The table below collects the change in volume per atom, distance to the site's neighbours, maximum gap near the Fermi level and substitution energy for 13 scandium-doped crystals that contain oxygen. Every value comes from a PBE calculation carried out in VASP.

| crystal | crystal structure | defect | change in volume (%) | mean distance to neighbours (Å) | max. gap near the Fermi level (eV) | substitution energy (eV) |
|---|---|---|---|---|---|---|
| YTaO4 | C2/c | Sc-doped, cell of 24 atoms | -2.497 | 2.30 | 3.876 | 1.03 |
| La2O3 | Ia-3 | Sc-doped, cell of 40 atoms | -2.373 | 2.23 | 3.374 | 0.54 |
| LuAl2BiO6 | R3 | Sc-doped, cell of 40 atoms | -1.427 | 2.21 | 3.346 | -5.50 |
| Y4ZrHfO10 | Amm2 | Sc-doped, cell of 32 atoms | -1.584 | 2.19 | 4.387 | 0.32 |
| YAlO3 | Imma | Sc-doped, cell of 40 atoms | -0.624 | 2.19 | 4.054 | 0.82 |
| Y2O3 | Ia-3 | Sc-doped, cell of 40 atoms | -1.271 | 2.18 | 4.083 | 0.35 |
| LaYAl2O6 | R32 | Sc-doped, cell of 40 atoms | -0.553 | 2.14 | 3.818 | 1.13 |
| Ba2HfTiO6 | P4/mmm | Sc-doped, cell of 40 atoms | 1.816 | 2.13 | 2.309 | 1.17 |
| Li2HfWO6 | R3 | Sc-doped, cell of 40 atoms | 0.302 | 2.12 | 2.946 | 2.94 |
| Ba2SrTi3O9 | Amm2 | Sc-doped, cell of 30 atoms | 1.264 | 2.11 | 2.287 | 1.34 |
| ZrO2 | P4_2/nmc | Sc-doped, cell of 24 atoms | -0.104 | 2.10 | 3.948 | 2.66 |
| AlGaAg2O4 | P-3m1 | Sc-doped, cell of 32 atoms | 2.926 | 2.10 | 0.957 | -0.95 |
| HfSiO4 | Cmmm | Sc-doped, cell of 24 atoms | -0.158 | 2.09 | 2.090 | 1.88 |

Among the crystals listed, the largest distance to the site's neighbours belongs to Sc-doped YTaO4 (2.30 Å) and the smallest distance to the site's neighbours to Sc-doped HfSiO4 (2.09 Å). The changes in volume per atom and distances to the site's neighbours in the table broadly move in opposite directions, so that a crystal with a larger change in volume per atom usually has a smaller distance to the site's neighbours.

An example that runs the other way is Sc-doped Ba2HfTiO6, whose change in volume per atom of 1.816 % is larger than the -0.158 % of Sc-doped HfSiO4, while its distance to the site's neighbours, 2.13 Å, is larger than the 2.09 Å found for Sc-doped HfSiO4. The 5 crystals that contain yttrium have a mean distance to the site's neighbours of 2.20 Å, compared with 2.14 Å for the rest.

Every defect is treated as neutral, and its energy is given for the exchange of atoms with the pure elements.